Below you'll find the density and mean nearest-neighbour distance of 18 crystals of three elements. Everything was calculated in Quantum ESPRESSO at the PBEsol level. Just to be clear, the mean atomic mass comes from the formula, not from the calculations.

| crystal | structure | density (g/cm³) | mean nearest-neighbour distance (Å) | mean atomic mass (u) |
|---|---|---|---|---|
| Al3B2N5 | R3m | 3.30 | 1.6890 | 17.26 |
| Ni2HN | P-4m2 | 6.83 | 1.7273 | 33.10 |
| LiCu2F4 | spinel | 4.44 | 1.9667 | 30.00 |
| YAlO3 | R32 | 4.81 | 2.0077 | 32.78 |
| Sc2HfO5 | Cmc2_1 | 5.47 | 2.0275 | 43.55 |
| Ga3AlN4 | R-3m | 6.63 | 2.0826 | 36.52 |
| In2Cd3O6 | R3m | 6.74 | 2.1574 | 60.26 |
| HfNb5N6 | P-6m2 | 9.52 | 2.1939 | 60.59 |
| ZnBeSe2 | P-4m2 | 4.95 | 2.2922 | 58.08 |
| CoNi3Si8 | Cmmm | 4.98 | 2.3004 | 38.31 |
| Zn7Se3S4 | R3m | 4.77 | 2.3510 | 58.77 |
| Cr6Ge5P | R32 | 7.46 | 2.3589 | 58.84 |
| CdCoSe2 | Cm | 5.90 | 2.3987 | 82.32 |
| NiSbS | P2_13 | 7.02 | 2.3987 | 70.84 |
| Pd5Pt3Si4 | P3m1 | 11.44 | 2.4244 | 102.47 |
| Al2CoNi | P4/mmm | 6.19 | 2.4632 | 42.90 |
| KNbS3 | Amm2 | 3.31 | 2.4753 | 45.64 |
| Ta2Nb3As5 | R-3m | 9.51 | 2.5987 | 101.52 |

Roughly speaking, crystals with a higher mean atomic mass tend to have a larger mean nearest-neighbour distance too. HfNb5N6 and Al2CoNi don't follow the trend. The mean atomic mass of HfNb5N6 is 60.59 u, that of Al2CoNi 42.90 u, yet HfNb5N6 has the smaller mean nearest-neighbour distance: 2.1939 Å against 2.4632 Å.

Compare In2Cd3O6 with KNbS3 as well: In2Cd3O6 has a higher mean atomic mass, 60.26 u against 45.64 u, and still its mean nearest-neighbour distance of 2.1574 Å is smaller than the 2.4753 Å we get for KNbS3. Sc2HfO5 and Al2CoNi show that matching mean atomic mass doesn't mean matching mean nearest-neighbour distance: 43.55 u and 42.90 u for mean atomic mass, but 2.0275 Å and 2.4632 Å for mean nearest-neighbour distance.